### Density and maximum zone-centre phonon frequency without LO shift for a set of crystals that contain tantalum

Calculations with PET-OMat-S, performed in UPET 0.3.1, yield the density and maximum zone-centre phonon frequency without LO shift of the 18 crystals that contain tantalum listed below.

| crystal | density (g/cm³) | max. phonon at Γ, no LO shift (cm⁻¹) |
|---|---|---|
| TaW2 (I4/mmm) | 18.10 | 204.08 |
| TaNbW2Mo4 (R-3m) | 12.99 | 245.84 |
| TaMoN (R3m) | 12.58 | 587.67 |
| TaWAs2 (Pmm2) | 12.57 | 262.21 |
| TaMo2 (I4/mmm) | 12.51 | 264.97 |
| Ta2MoC3 (I4/mmm) | 12.45 | 658.90 |
| TaNbRu2 (P4/mmm) | 12.22 | 195.22 |
| Ta2Nb2C3 (I4/mmm) | 10.93 | 710.09 |
| TaAlAs (C2) | 9.52 | 383.29 |
| ZrTiTa2Si4 (Pmm2) | 7.83 | 386.77 |
| TaNbO4 (Cmmm) | 7.68 | 664.21 |
| Ta3SbO10 (Pmm2) | 7.63 | 852.02 |
| TaAl6W (P4/mmm) | 6.99 | 339.67 |
| TaSiGe2 (P3m1) | 6.45 | 352.88 |
| YTaBe2Si2 (P-3m1) | 6.40 | 648.00 |
| TaNbFe2O8 (Imm2) | 6.15 | 805.16 |
| Ca2TaFeO6 (P4/mmm) | 5.46 | 779.10 |
| K2TaVO6 (P4mm) | 4.51 | 924.78 |

Of all crystals listed, K2TaVO6 has the highest maximum zone-centre phonon frequency without LO shift (924.78 cm⁻¹) and TaNbRu2 the lowest (195.22 cm⁻¹). The maximum zone-centre phonon frequency without LO shift and the density tend to move in opposite directions across the table. An exception is Ta2MoC3 compared with TaAl6W. Although Ta2MoC3 has the higher maximum zone-centre phonon frequency without LO shift, 658.90 cm⁻¹ against 339.67 cm⁻¹, its density of 12.45 g/cm³ is higher than the 6.99 g/cm³ of TaAl6W.